Table of density, formation energy, mean nearest-neighbour distance and density of states near the Fermi level for crystals that contain tungsten

The density, formation energy, mean nearest-neighbour distance and density of states near the Fermi level shown here were obtained from PBEsol calculations in VASP for 20 crystals that contain tungsten.

```
crystal        structure  density (g/cm³)  formation energy (eV/atom)  mean nearest-neighbour distance (Å)  DOS within 0.2 eV of the Fermi level (states/eV per atom)
Li3WF6             Fm-3m             4.32                       -2.16                                2.102                                                        1.6
CrWB8               C2/m             6.77                       -0.23                                1.831                                                        0.1
ZrWSe4            P4/mmm             7.78                       -0.37                                2.698                                                        1.0
ZrTi2WC4           I-4m2             8.18                       -0.69                                2.175                                                        0.3
NbWSi3Ge            Amm2             8.42                       -0.42                                2.649                                                        0.3
AlWCO               P3m1             8.58                       -0.70                                1.913                                                        0.4
CoNi2W2Si4          P3m1             8.77                       -0.09                                2.332                                                        0.3
VW3Si4              Pmm2            10.38                       -0.18                                2.489                                                        0.5
RuWSi       half-Heusler            10.80                       -0.17                                2.500                                                        0.1
ZrHfWMo3             R3m            11.55                       -0.15                                2.809                                                        0.5
WSi              WC type            11.98                       -0.14                                2.509                                                        0.3
WP                I4_1md            12.47                       -0.45                                2.447                                                        0.5
Al2W3               C2/m            13.14                        0.01                                2.678                                                        0.4
ZrTa2W2C5           Imm2            13.36                       -0.39                                2.197                                                        0.4
WMo2                C2/m            13.44                       -0.01                                2.716                                                        0.5
VW2                 Fmmm            15.63                       -0.07                                2.626                                                        0.5
TaW2CN2             Amm2            15.69                       -0.56                                2.181                                                        0.3
Nb2W5               C2/m            16.26                       -0.07                                2.746                                                        0.4
PtRu2W           Heusler            16.61                        0.20                                2.662                                                        1.0
PtRhW6            P4/mmm            19.01                        0.05                                2.779                                                        0.9
```

The density ranged from 4.32 g/cm³ for Li3WF6 to 19.01 g/cm³ for PtRhW6. I found that a higher formation energy usually went together with a higher density. This did not hold for CoNi2W2Si4 and TaW2CN2. The formation energy of CoNi2W2Si4 was higher, -0.09 eV/atom against -0.56 eV/atom, yet its density was lower, 8.77 g/cm³ against 15.69 g/cm³.